### Computed density, formation energy, band gap and mean nearest-neighbour distance for crystals that contain chlorine

For 16 crystals that contain chlorine, the density, formation energy, band gap and mean nearest-neighbour distance were calculated with PBE, using Quantum ESPRESSO, and are collected in the table. The band gaps from PBE are usually smaller than the measured values.

<table>
<tr><th>crystal</th><th>structure</th><th>density (g/cm³)</th><th>formation energy (eV/atom)</th><th>band gap (eV)</th><th>mean nearest-neighbour distance (Å)</th></tr>
<tr><td>SrCaBr2Cl2</td><td>R3m</td><td>3.3</td><td>-2.291</td><td>4.6</td><td>3.022</td></tr>
<tr><td>KLaBr3Cl</td><td>R3m</td><td>3.6</td><td>-2.087</td><td>3.5</td><td>3.061</td></tr>
<tr><td>K2HfCl6</td><td>Fm-3m</td><td>2.9</td><td>-2.014</td><td>4.2</td><td>2.721</td></tr>
<tr><td>Ca2PbCl6</td><td>P-3m1</td><td>3.4</td><td>-1.993</td><td>4.0</td><td>2.906</td></tr>
<tr><td>Cs3KCl4</td><td>Pm-3m</td><td>2.9</td><td>-1.988</td><td>4.7</td><td>3.468</td></tr>
<tr><td>Li4Br3Cl</td><td>Pm-3m</td><td>3.1</td><td>-1.669</td><td>5.2</td><td>2.715</td></tr>
<tr><td>ScCl2</td><td>fluorite</td><td>2.9</td><td>-1.629</td><td>0.0</td><td>2.767</td></tr>
<tr><td>Na2MnCl4</td><td>Pbam</td><td>2.5</td><td>-1.541</td><td>2.1</td><td>2.625</td></tr>
<tr><td>CsSnBrCl2</td><td>P4/mmm</td><td>3.6</td><td>-1.438</td><td>0.7</td><td>3.070</td></tr>
<tr><td>Li3AuCl4</td><td>I4/mmm</td><td>3.9</td><td>-1.328</td><td>0.0</td><td>2.579</td></tr>
<tr><td>AlTlCl4</td><td>I4/mcm</td><td>3.8</td><td>-1.300</td><td>3.6</td><td>2.537</td></tr>
<tr><td>Ti2NCl</td><td>P-6m2</td><td>4.8</td><td>-1.045</td><td>0.0</td><td>2.270</td></tr>
<tr><td>MnH4BrClO2</td><td>Cm</td><td>2.5</td><td>-1.025</td><td>2.0</td><td>1.410</td></tr>
<tr><td>GeSnPb2Cl8</td><td>P2/m</td><td>4.4</td><td>-1.009</td><td>2.6</td><td>2.935</td></tr>
<tr><td>Na2PH2Cl</td><td>Pm</td><td>1.7</td><td>-0.612</td><td>0.0</td><td>2.114</td></tr>
<tr><td>Y2Ni3PCl</td><td>R3m</td><td>5.6</td><td>-0.611</td><td>0.0</td><td>2.393</td></tr>
</table>

In general, the formation energy is lower where the band gap is larger. One exception is given by GeSnPb2Cl8 and ScCl2, with values of band gap of 2.6 eV and 0.0 eV and values of formation energy of -1.009 eV/atom and -1.629 eV/atom. Here the crystal with the larger band gap, GeSnPb2Cl8, has the higher formation energy. Among the listed crystals, 3 contain potassium. Their mean formation energy is -2.030 eV/atom, compared with -1.345 eV/atom for the rest.